### Calculated band gap and mean nearest-neighbour distance of crystals that contain arsenic

For 9 crystals that contain arsenic, we calculated the band gap and mean nearest-neighbour distance with WC, using SIESTA. The results are collected in the table below.

| crystal | band gap (eV) | mean nearest-neighbour distance (Å) |
|---|---|---|
| NbAs (rock salt) | 0.0 | 2.628 |
| AlInAs2 (R3m) | 0.5 | 2.514 |
| AlGa2SbAs2 (P3m1) | 0.0 | 2.504 |
| TaAs (zinc blende) | 0.0 | 2.484 |
| Al5Sb2As2P (Cm) | 0.8 | 2.481 |
| Al6SbAs4P (Cm) | 1.2 | 2.454 |
| RuAs2 (Pnnm) | 0.4 | 2.449 |
| Ga5InAs3P3 (P3m1) | 0.2 | 2.421 |
| Al4In2As3N3 (Cm) | 0.0 | 2.087 |

Although their mean nearest-neighbour distance is nearly identical, 2.514 Å for AlInAs2 and 2.504 Å for AlGa2SbAs2, the two differ clearly in band gap, with 0.5 eV and 0.0 eV. The mean nearest-neighbour distance and the band gap vary largely independently of each other across the table. The 3 crystals that contain phosphorus have a mean band gap of 0.7 eV, compared with 0.1 eV for the rest.

Calculations with WC usually give band gaps below the measured values.